Mean nearest-neighbour distance and minimum direct gap computed for sheets that contain tellurium

The following data cover 12 sheets that contain tellurium. For each crystal they give the mean nearest-neighbour distance and minimum direct gap, calculated with rev-vdW-DF2 in VASP.

```
crystal                              form  mean nearest-neighbour distance (Å)  minimum direct gap (eV)
PbSb2Te4                         2 layers                               3.1023                     0.39
BiSbTe3                          2 layers                               3.0781                     0.48
Bi2Te2Se             parallel, Te over Te                               3.0393                     0.55
InGeSbTe4                    single layer                               2.9630                     0.72
Pb4Te2SeS                    single layer                               2.9388                     0.45
ScGeSbTe4                    single layer                               2.9303                     0.43
BiSbTe2S                     single layer                               2.8953                     1.07
WTeSe       turned 180°, Te over a hollow                               2.6155                     0.87
Mo2Te3S                          2 layers                               2.5702                     0.78
WTeS                         single layer                               2.5326                     1.59
Ga2TeSe              parallel, Te over Se                               2.5210                     0.78
Mo4Te2SeS5                   single layer                               2.4673                     1.44
```

The mean nearest-neighbour distance ranges from 2.4673 Å for Mo4Te2SeS5 to 3.1023 Å for PbSb2Te4. Where the minimum direct gap is larger, the mean nearest-neighbour distance is usually smaller. Bi2Te2Se runs against this tendency when compared with ScGeSbTe4. Its minimum direct gap is larger, with 0.55 eV as opposed to 0.43 eV. Its mean nearest-neighbour distance, however, is larger, with 3.0393 Å as opposed to 2.9303 Å.